Calculated volume per atom, net spin moment per atom and density for crystals of three elements

For 8 crystals of three elements, volume per atom, net spin moment per atom and density were calculated with vdW-DF-C09 using SIESTA. The results are tabulated below.

```
crystal    structure  volume per atom (Å³)  net moment per atom (μB)  density (g/cm³)
MgMn2O4         Cmcm                   9.5                      0.00             4.96
VFeO4           Cmmm                   9.2                      0.00             5.15
Ti3CrN4        Pm-3m                   9.2                      0.29             5.68
Ti3Fe3Sn2      P-6m2                  15.5                      0.57             7.33
CdCoO2          Pmmm                  11.3                      0.00             7.45
Co2NiRh         Pmm2                  11.4                      1.16            10.15
LuMnRh2      Heusler                  15.8                      1.09            11.45
MnHg2Pb2        Fmmm                  25.0                      0.54            11.56
```

In most cases, the net spin moment per atom increases as the density does. CdCoO2 departs from this. Its density is higher than that of Ti3CrN4 (7.45 g/cm³ against 5.68 g/cm³), yet its net spin moment per atom is smaller (0.00 μB against 0.29 μB). The 3 crystals that contain oxygen have a mean net spin moment per atom of 0.00 μB, the others one of 0.73 μB.